Here are 11 silicon vacancies together with their outward shift of the neighbours and defect formation energy. These values are calculated, not measured: the method is LDA, and the program is GPAW 26.7.0.

| crystal | crystal structure | defect | mean outward shift of neighbours (Å) | defect formation energy (eV) |
|---|---|---|---|---|
| Si9Ge | R3m | Si vacancy (site 1 of 9), cell of 29 atoms | -0.35 | 3.5 |
| Si7Ge | R3m | Si vacancy (site 4 of 7), cell of 31 atoms | -0.14 | 3.2 |
| Si2Ge | P3m1 | Si vacancy (site 5 of 8), cell of 47 atoms | -0.53 | 3.0 |
| WMoSi3Ge | P4mm | Si vacancy (next to 1 Ge, 1 Mo, 4 Si and 4 W), cell of 23 atoms | -0.03 | 2.9 |
| Si5Ge | C2/m | Si vacancy (site 3 of 5), cell of 23 atoms | -0.15 | 2.7 |
| Si5Ge3 | Cm | Si vacancy (site 5 of 5), cell of 31 atoms | -0.11 | 2.7 |
| SiGe4 | C2/m | Si vacancy, cell of 29 atoms | -0.35 | 2.5 |
| SiGe | Cm | Si vacancy (site 6 of 6), cell of 35 atoms | -0.27 | 2.5 |
| Si2GeSn | Pmm2 | Si vacancy (next to 2 Si and 2 Sn), +2% biaxial strain in the (001) plane, cell of 31 atoms | -0.26 | 2.3 |
| Si3Ge4Sn | P-43m | Si vacancy, cell of 31 atoms | -0.27 | 2.1 |
| RuSi | P2_13 | Si vacancy, cell of 31 atoms | -0.04 | 1.8 |

Plotting defect formation energy against outward shift of the neighbours for this table would show a scatter without a clear trend.